# Band gap, electron affinity and ionisation energy for films with (001) faces that contain oxygen, as calculated

The following table holds 9 films with (001) faces that contain oxygen. For each of them the band gap, electron affinity and ionisation energy were calculated with PBE, and the program used was VASP 6.6.1. We did not relax the structures with the same method: that step had already been done with PBEsol.

| crystal | crystal structure | film | band gap (eV) | electron affinity (eV) | ionisation energy (eV) |
|---|---|---|---|---|---|
| ZrSiO4(001) | I4_1/a | 7.8 Å | 4.221 | 3.2 | 7.405 |
| Zr3Se2O4(001) | – | 8 Å, Se at the surface | 0.842 | 5.0 | 5.833 |
| HfO2(001) | rutile | 6.4 Å | 4.247 | 2.2 | 6.485 |
| Ge2SnO6(001) | C2/c | 8.0 Å | 1.075 | 5.9 | 7.006 |
| HfTiO4(001) | P2/c | 5.0 Å | 2.850 | 3.2 | 6.013 |
| LiAlO2(001) | P4_12_12 | 6.3 Å | 3.890 | 2.5 | 6.340 |
| SnSO(001) | P2_13 | 11.5 Å | 1.058 | 5.1 | 6.200 |
| Bi2O3(001) | Pccn | 5.6 Å | 1.581 | 4.9 | 6.468 |
| TiO2(001) | I4_1/amd | 4.8 Å | 1.841 | 4.3 | 6.123 |

Of all the crystals in the table, HfO2(001) has the largest band gap, 4.247 eV, and Zr3Se2O4(001) the smallest, 0.842 eV. If we compare two crystals, the one with the larger band gap will in most cases have the smaller electron affinity. Ge2SnO6(001) and Zr3Se2O4(001) go against this. Although Ge2SnO6(001) has the larger band gap of the two (1.075 eV and 0.842 eV), its electron affinity of 5.9 eV is larger than the 5.0 eV of Zr3Se2O4(001).